### Values of formation energy, minimum direct gap, volume per atom and refractive index for crystals that contain nitrogen

We calculated the formation energy, minimum direct gap, volume per atom and refractive index of 6 crystals that contain nitrogen with PBEsol, using Quantum ESPRESSO, and collected the results in this table.

```
crystal   structure  formation energy (eV/atom)  minimum direct gap (eV)  volume per atom (Å³)  long-wavelength refractive index
Al2GaBN4      I-42m                       -1.10                      3.0                   9.4                              2.29
WN2        P6_3/mmc                       -0.51                      1.7                   9.4                              3.72
ZnCN2         I-42d                       -0.11                      3.9                  13.0                              1.92
P3N5           Imm2                       -0.41                      3.2                   9.4                              2.31
GaB2N3         Imm2                       -0.91                      3.1                   7.4                              2.29
Ge3N4         Fd-3m                       -0.14                      2.1                  10.0                              2.62
```

The highest refractive index in the table belongs to WN2, at 3.72, and the lowest refractive index belongs to ZnCN2, at 1.92. On the whole, a larger minimum direct gap goes along with a lower refractive index in this table. P3N5 and Al2GaBN4 go against the trend. With 3.2 eV against 3.0 eV, P3N5 has the larger minimum direct gap, yet its refractive index of 2.31 is higher than the 2.29 of Al2GaBN4.